Surface energy and density of states near the Fermi level computed for films with (110) faces

Below are the surface energy and density of states near the Fermi level of 8 films with (110) faces. The calculations used PBEsol as implemented in GPAW.

```
crystal       crystal structure    film  surface energy (J/m²)  DOS within 0.2 eV of the Fermi level (states/eV per atom)
NiCu(110)                P4/mmm   5.2 Å                    2.3                                                       1.75
Hf(110)                     fcc   9.4 Å                    1.9                                                       1.30
WMo(110)                   Cmme   6.4 Å                    3.7                                                       1.05
YVRu2(110)               P4/mmm   6.5 Å                    1.8                                                       0.87
SnSb(110)             rock salt   4.3 Å                    0.4                                                       0.79
Al2CoAg(110)             P4/mmm   6.0 Å                    1.7                                                       0.70
Li2AgPb(110)              F-43m   7.0 Å                    0.7                                                       0.44
Au(110)                     fcc  17.3 Å                    1.2                                                       0.28
```

Compared pair by pair, the crystal whose density of states near the Fermi level is higher usually has the higher surface energy too. SnSb(110) and Au(110) go against this tendency. SnSb(110) has the higher density of states near the Fermi level (0.79 states/eV per atom against 0.28 states/eV per atom), yet its surface energy is lower: 0.4 J/m² against 1.2 J/m².